## Ionisation energy, minimum direct gap, surface energy and electron affinity for a set of films that contain zirconium

The ionisation energy, minimum direct gap, surface energy and electron affinity listed here for 13 films that contain zirconium are calculated values (PBE, SIESTA).

\begin{tabular}{lrrrrrr}
\hline
crystal & crystal structure & film & ionisation energy (eV) & minimum direct gap (eV) & surface energy (J/m²) & electron affinity (eV) \\
\hline
ZrSiO4(110) & I4\_1/amd & 7.1 Å & 7.7 & 4.1 & 1.2 & 3.68 \\
Sr2ZrHfO6(001) & P2\_1/c & 8.8 Å & 5.5 & 3.5 & 1.3 & 1.97 \\
ZrHfO4(001) & P2\_1 & 15.8 Å & 4.3 & 3.3 & 2.1 & 1.08 \\
ZrO2(001) & P4\_2/mnm & 8.1 Å & 4.9 & 3.0 & 1.8 & 2.00 \\
Zr2SiSnO8(100) & I-4m2 & 10.2 Å & 6.8 & 2.7 & 0.6 & 4.22 \\
ZrSiN2O(010) & Cc & 11.5 Å & 5.9 & 2.5 & 1.5 & 3.36 \\
ZrTiO4(100) & Pmma & 5.8 Å & 6.3 & 2.5 & 0.8 & 4.08 \\
Sr2ZrSnO6(100) & I4/m & 8.7 Å & 5.6 & 2.5 & 1.1 & 3.12 \\
MgZrSb2(11-20) & R-3m & 4.0 Å & 4.9 & 1.0 & 0.6 & 4.00 \\
MgZrN2(10-10) & R-3m & 3.7 Å & 3.5 & 0.9 & 2.2 & 2.77 \\
ZrSiC2(11-20) & R3m & 8.3 Å & 3.4 & 0.8 & 1.4 & 2.68 \\
ZrHfC2(10-10) & R-3m & 3.8 Å & 3.3 & 0.5 & 2.8 & 2.93 \\
ZrHfNi2Sn2(11-20) & R3m & 4.3 Å & 3.9 & 0.4 & 1.8 & 3.55 \\
\hline
\end{tabular}

No crystal in the table exceeds ZrSiO4(110) in minimum direct gap (4.1 eV), and none falls below ZrHfNi2Sn2(11-20) (0.4 eV). On the whole, the ionisation energy is higher for crystals whose minimum direct gap is larger. The tendency fails for ZrHfO4(001) compared with ZrSiN2O(010). Its minimum direct gap is larger (3.3 eV against 2.5 eV), but its ionisation energy is lower (4.3 eV against 5.9 eV). The same deviation occurs for Sr2ZrHfO6(001) and Zr2SiSnO8(100). With 3.5 eV against 2.7 eV, Sr2ZrHfO6(001) has the larger minimum direct gap, yet its ionisation energy of 5.5 eV is lower than the 6.8 eV of Zr2SiSnO8(100). Averaged over the 8 crystals that contain oxygen, the minimum direct gap is 3.0 eV, against 0.7 eV for the rest.